Crystals of space group Pmmm that contain oxygen: density and volume per atom

This table lists the density and volume per atom of 9 crystals of space group Pmmm that contain oxygen, which I calculated with CHGNet 0.3.0 in the chgnet package. The column with the mean atomic mass comes from the formulas, not from the calculations.

| crystal | density (g/cm³) | volume per atom (Å³) | mean atomic mass (u) |
|---|---|---|---|
| HfTiO4 | 6.9 | 11.7 | 48.39 |
| Ba2CeCu3O7 | 6.6 | 14.0 | 55.19 |
| SrCaZrPtO6 | 6.2 | 13.6 | 51.00 |
| Si3SnO8 | 5.0 | 9.1 | 27.58 |
| SrCaZrVO6 | 4.6 | 13.1 | 36.59 |
| TiVO4 | 4.3 | 10.5 | 27.13 |
| HfTi2TaO8 | 6.9 | 11.6 | 48.60 |
| W3MoO12 | 6.1 | 14.4 | 52.47 |
| SrCaZrCrO6 | 4.7 | 12.9 | 36.69 |

On the whole, a higher mean atomic mass goes with a higher density in this table. Compare W3MoO12 with HfTiO4. With 52.47 u against 48.39 u, W3MoO12 has a higher mean atomic mass, yet its density of 6.1 g/cm³ is lower than the 6.9 g/cm³ of HfTiO4. W3MoO12 has heavier atoms than HfTiO4 and is still the less dense of the two. This follows from the volumes per atom, 14.4 Å³ for W3MoO12 and 11.7 Å³ for HfTiO4: density is mean atomic mass over volume per atom, and the volume difference outweighs the mass difference.